The entries in the table are the mean nearest-neighbour distance and density of 6 crystals that contain zirconium, computed with MACE-MPA-0+D3(BJ) in MACE. The mean atomic mass in the table is not a result of the calculations but follows directly from the chemical formula.

| crystal | mean nearest-neighbour distance (Å) | density (g/cm³) | mean atomic mass (u) |
|---|---|---|---|
| ZrS3 (P2_1/m) | 2.342 | 3.8 | 46.9 |
| ZrSn3S8 (P2/m) | 2.567 | 4.4 | 58.7 |
| ZrSiGe2O8 (Cmmm) | 1.871 | 5.5 | 32.7 |
| SrZr3O6 (R32) | 2.127 | 5.7 | 45.7 |
| Ba2ZrTiO6 (Amm2) | 2.194 | 6.1 | 51.0 |
| ZrSiTe (P4/nmm) | 2.781 | 6.7 | 82.3 |

The largest mean nearest-neighbour distance in the table belongs to ZrSiTe (2.781 Å), the smallest to ZrSiGe2O8 (1.871 Å). On the whole, the mean atomic mass is higher where the mean nearest-neighbour distance is larger. The trend does not hold for ZrS3 and Ba2ZrTiO6. With 2.342 Å, ZrS3 has the larger mean nearest-neighbour distance (against 2.194 Å for Ba2ZrTiO6), but its mean atomic mass is lower: 46.9 u against 51.0 u.